We calculated longitudinal speed of sound and elastic constant C12 for 8 crystals that contain nitrogen with HSE06, using VASP, and put the results in the table below. Just to be clear, the mean atomic mass comes from the formula, not from the calculations.

```
crystal             mean atomic mass (u)  longitudinal speed of sound (km/s)  C12 (GPa)
B2PN (P-4m2)                        16.7                                13.1      37.71
Al4CN2O (I-42m)                     20.5                                10.3     159.77
AlN (wurtzite)                      20.5                                10.9     142.87
Al4CSN2 (I-42m)                     22.5                                 9.9     116.89
B2AsN (P-4m2)                       27.6                                 9.8      66.85
Al4SeCN2 (I-42m)                    28.4                                 8.8     107.44
GaN (wurtzite)                      41.9                                 7.6     130.80
Al4GaAs3N2 (I-4m2)                  43.0                                 6.7      59.61
```

As far as this table goes, mean atomic mass and elastic constant C12 look unrelated. The 3 crystals that contain carbon have a mean elastic constant C12 of 128.03 GPa, the rest 87.57 GPa.

One caveat: whether all of these crystals can be made is not something this kind of calculation shows, and some exist only on paper.